### Crystals of space group P4mm that contain ruthenium: lattice parameter a and basal-plane phonon-limited resistivity at 300 K

The table below lists the lattice parameter a and basal-plane phonon-limited resistivity at 300 K of 15 crystals of space group P4mm that contain ruthenium, as calculated with PBEsol in the unnamed code.

```
crystal,a (Å),basal-plane phonon-limited resistivity at 300 K (μΩ cm)
CuPtIrRu,2.7057,7
CuAgIrRu,2.7248,7
Al3NiIrRu,2.9759,8
Al3NiRhRu,2.9720,9
PtRhRu2,2.6830,9
Al3CoNiRu,2.9244,10
Al3PtRhRu,3.0252,10
Al3NiPtRu,3.0286,10
NbPtIrRu,2.7312,13
TiCuRuW,3.1101,15
TiAlNiRu,3.0381,16
Ta2CuRu,3.1939,21
TiNbPtRu,2.9233,24
TaAl3Ru2,3.0659,37
NiRuSi2,3.1014,64
```

A higher basal-plane phonon-limited resistivity at 300 K is usually accompanied by a larger lattice parameter a in this table. Not every crystal fits. TiNbPtRu has a higher basal-plane phonon-limited resistivity at 300 K than Al3NiPtRu (24 μΩ cm against 10 μΩ cm), but a smaller lattice parameter a (2.9233 Å against 3.0286 Å). The 4 crystals that contain iridium have a mean lattice parameter a of 2.7844 Å, compared with 3.0060 Å for the others.